Calculations with PBEsol in Quantum ESPRESSO provided the maximum atomic spin moments of 15 crystals that contain iron, which are summarized in the table below. The crystal structures used here had been relaxed beforehand with PBE. Unlike the other columns, the mean atomic mass is taken from the formula and not from the calculations.

| crystal | structure | mean atomic mass (u) | max. spin moment of an atom (μB) |
|---|---|---|---|
| Fe2CoRhN | P4/mmm | 57.5 | 2.36 |
| TlFe3Te3 | P6_3/m | 107.8 | 2.19 |
| FeCoPt | I4mm | 103.3 | 2.86 |
| FeNi | P4/mmm | 57.3 | 2.68 |
| FeCo3Ni3Ru | P-4m2 | 63.7 | 2.77 |
| FePd | R-3m | 81.1 | 2.98 |
| InFe2Co4Si | R-3m | 61.3 | 2.84 |
| Ca2TaFeO6 | P4/mmm | 41.3 | 3.04 |
| Fe2CoNi2Pt3 | Pmm2 | 109.2 | 3.10 |
| Fe2SbAsO6 | R3m | 40.4 | 3.66 |
| FeCoNi | P2/m | 57.8 | 2.68 |
| FeNi9Pt2 | P4/mmm | 81.2 | 2.92 |
| Fe2CoNi2Pd2Pt | Pmmm | 87.0 | 3.16 |
| MnFe2Co2Ni7 | Pmmm | 57.9 | 3.09 |
| Fe2Pd | Fmmm | 72.7 | 2.86 |

For these crystals, knowing the maximum atomic spin moment says little about the mean atomic mass.